The table lists the minimum optical phonon frequency and density of 16 crystals of space group R3m, calculated with LDA in SIESTA 5.4.2.

| crystal | min. optical phonon at Γ (cm⁻¹) | density (g/cm³) |
|---|---|---|
| InBAsP | 73 | 5.07 |
| CuBiPI | 60 | 7.45 |
| Mg2BiBr | 36 | 4.36 |
| GaInSe2 | 46 | 5.47 |
| CdHgTeSe | 23 | 7.04 |
| GaInTe2 | 38 | 5.78 |
| InS | 47 | 4.88 |
| Zr2BrN2Cl | 100 | 5.22 |
| AgBiPI | 65 | 7.79 |
| GaInS2 | 58 | 4.55 |
| AuBiPI | 54 | 8.82 |
| InGaZnO4 | 88 | 6.51 |
| SiPbSbAs | 39 | 5.61 |
| GaAlAs2 | 65 | 4.53 |
| InTlP2 | 43 | 6.08 |
| MgSnN2 | 115 | 5.06 |

The highest minimum optical phonon frequency belongs to MgSnN2 (115 cm⁻¹), the lowest minimum optical phonon frequency to CdHgTeSe (23 cm⁻¹). Sorting by the density does not give any clear pattern in the minimum optical phonon frequency. The values CuBiPI 60 cm⁻¹, AgBiPI 65 cm⁻¹, AuBiPI 54 cm⁻¹ show no steady trend in the minimum optical phonon frequency down the group. The density is almost equal for InBAsP and MgSnN2, at 5.07 g/cm³ and 5.06 g/cm³. Their minimum optical phonon frequency differs clearly: 73 cm⁻¹ against 115 cm⁻¹. Whether every crystal listed here can be made is not determined by these calculations, and some are known only as calculated structures.